Point defects in crystals that contain zirconium compared by substitution energy and density of states near the Fermi level

Here we have 10 point defects in crystals that contain zirconium, and for each one the substitution energy and density of states near the Fermi level were calculated with r2SCAN, using GPAW.

```
crystal	crystal structure	defect	substitution energy (eV)	DOS within 0.4 eV of the Fermi level (states/eV per atom)
ZrBeB	P-6m2	Sc-doped, cell of 24 atoms	0.85	0.4
ZrAlWC	P-6m2	Ta-doped, cell of 32 atoms	0.26	0.5
Zr4Ti4N5	P-4m2	Pb-doped, cell of 26 atoms	2.21	0.5
ZrTa2C3	P-3m1	N-doped, cell of 36 atoms	-1.39	0.3
ZrN	rock salt	F-doped, cell of 32 atoms	0.20	0.3
Zr3Sn	Pm-3n	Sb-doped, cell of 32 atoms	-0.32	1.2
Zr6FeTe2	P-62m	Br-doped, cell of 27 atoms	1.44	0.8
ZrHfN2	R-3m	Mo-doped, cell of 28 atoms	3.12	0.3
Zr2Ir	I4/mcm	Cu-doped, cell of 24 atoms	1.94	1.1
ZrCuSiAs	P4/nmm	Sn-doped, cell of 32 atoms	1.66	0.2
```

Sorting by density of states near the Fermi level leaves the substitution energies scattered, so for this set there is no clear link between them. The mean substitution energy is 1.84 eV for the 3 crystals that contain nitrogen and 0.63 eV for all the rest. Mo-doped ZrHfN2 comes out with the highest substitution energy in the table, 3.12 eV, while N-doped ZrTa2C3 has the lowest, -1.39 eV.